We calculate the formation energy and density of states near the Fermi level of 13 crystals of space group P3m1. We use HSE06 and run the calculations in the unnamed plane-wave code. The table below shows the results. We list the mean atomic mass for comparison. It comes from the formula, not from the calculations.

<table>
<tr><th>crystal</th><th>formation energy (eV/atom)</th><th>mean atomic mass (u)</th><th>DOS within 0.2 eV of the Fermi level (states/eV per atom)</th></tr>
<tr><td>ZrHfNb2N4</td><td>−1.484</td><td>64</td><td>0.2</td></tr>
<tr><td>ZrNb2VN4</td><td>−1.286</td><td>48</td><td>0.2</td></tr>
<tr><td>TiV2MoN4</td><td>−1.059</td><td>38</td><td>0.4</td></tr>
<tr><td>Nb3VCN3</td><td>−1.000</td><td>48</td><td>0.3</td></tr>
<tr><td>Ta2Nb2CN</td><td>−0.838</td><td>96</td><td>0.3</td></tr>
<tr><td>AgAuPdSn2</td><td>−0.192</td><td>130</td><td>0.3</td></tr>
<tr><td>TiNb2WC4</td><td>−0.100</td><td>58</td><td>0.4</td></tr>
<tr><td>Ta2NbSiC4</td><td>−0.028</td><td>66</td><td>0.2</td></tr>
<tr><td>CoNi2Mo2Si4</td><td>0.006</td><td>53</td><td>0.3</td></tr>
<tr><td>CoPt2W2Si4</td><td>0.050</td><td>103</td><td>0.4</td></tr>
<tr><td>TiNb2GeC4</td><td>0.062</td><td>44</td><td>0.2</td></tr>
<tr><td>WMoSi2C4</td><td>0.225</td><td>48</td><td>0.3</td></tr>
<tr><td>Ge3Pb2C</td><td>0.636</td><td>107</td><td>0.1</td></tr>
</table>

ZrHfNb2N4 shows the lowest formation energy, −1.484 eV/atom. Ge3Pb2C shows the highest, 0.636 eV/atom. Compare the mean atomic mass with the formation energy. No clear trend links them in this set.